# Density, formation energy and mean nearest-neighbour distance of crystals that contain hafnium, a worked exercise

The density, formation energy and mean nearest-neighbour distance of 9 crystals that contain hafnium appear in the table that follows. They come from calculations with PBEsol, carried out in VASP. The mean atomic mass is not a result of the calculations. It follows directly from the chemical formula.

```
crystal            mean atomic mass (u)  density (g/cm³)  formation energy (eV/atom)  mean nearest-neighbour distance (Å)
HfNb (Cm)                         135.7             11.7                      0.0571                               2.8230
HfFeNiSi2 (Cccm)                   69.8              8.8                     -0.7780                               2.3414
Zr5HfCN5 (P3m1)                    59.7              8.3                     -1.8217                               2.2747
BaSrHf2O6 (Pmm2)                   67.8              8.0                     -3.4825                               2.2240
Hf4Ta2CN5 (P-3m1)                  96.5             14.4                     -1.5430                               2.2075
BaSrZrHfO6 (Cm)                    59.1              7.0                     -3.4582                               2.1805
BaSrHfTiO6 (Pmmm)                  54.7              6.9                     -3.3523                               2.1562
HfNb3O8 (Pmmm)                     48.8              6.8                     -2.8514                               2.0262
HfSnO4 (I4_1/amd)                  60.2              7.8                     -2.4622                               1.9674
```

Crystals with a higher density tend, on the whole, to have a higher mean atomic mass as well. Compare Zr5HfCN5 with BaSrHf2O6. The density of Zr5HfCN5 is higher (8.3 g/cm³ against 8.0 g/cm³), while its mean atomic mass is lower (59.7 u against 67.8 u). The atoms of BaSrHf2O6 take up more room than those of Zr5HfCN5, at 14.0 Å³ against 11.9 Å³. Because density is the mean atomic mass divided by the volume per atom, that is the whole reason BaSrHf2O6 is the less dense, even though its atoms are heavier. Of the crystals listed, 5 contain oxygen. Their mean density is 7.3 g/cm³, against 10.8 g/cm³ for the others. Calculations of this kind do not show whether all of these crystals can be made, and some of them exist only on paper.